Band gap, electron affinity and ionisation energy of films that contain silicon

We calculated the band gap, electron affinity and ionisation energy of 9 films that contain silicon with PBEsol, using GPAW 26.7.0, and collect the values below.

| crystal | crystal structure | film | band gap (eV) | electron affinity (eV) | ionisation energy (eV) |
|---|---|---|---|---|---|
| SiO2(0001) | P3_121 | 5.4 Å | 3.56 | 4.716 | 8.281 |
| MgSiP2(110) | I-42d | 16.2 Å | 1.13 | 4.345 | 5.474 |
| Si2Sn(010) | Imm2 | 18.4 Å, H-capped | 0.42 | 3.967 | 4.382 |
| SiGe2Sn(010) | Fmm2 | 9.9 Å, H-capped | 0.54 | 3.918 | 4.462 |
| SiGeN2O(100) | P2_1 | 19.2 Å | 2.99 | 3.860 | 6.850 |
| Si3Ge(100) | Fmm2 | 9.7 Å, H-capped | 0.90 | 3.715 | 4.613 |
| CaAl2Si2(11-20) | – | 8 Å, Ca at the surface | 0.35 | 3.570 | 3.917 |
| SiGe(010) | Cm | 7.9 Å, H-capped | 1.06 | 3.500 | 4.560 |
| MgSiO3(100) | Pnma | 9.9 Å | 3.50 | 2.863 | 6.363 |

No crystal in the table exceeds the band gap of SiO2(0001), and none falls below that of CaAl2Si2(11-20). As the ionisation energy grows, the band gap tends to grow with it, though not in every case. SiGeN2O(100) and MgSiO3(100) go against this tendency. SiGeN2O(100) has the higher ionisation energy (6.850 eV against 6.363 eV), yet its band gap, 2.99 eV, is smaller than that of MgSiO3(100), 3.50 eV.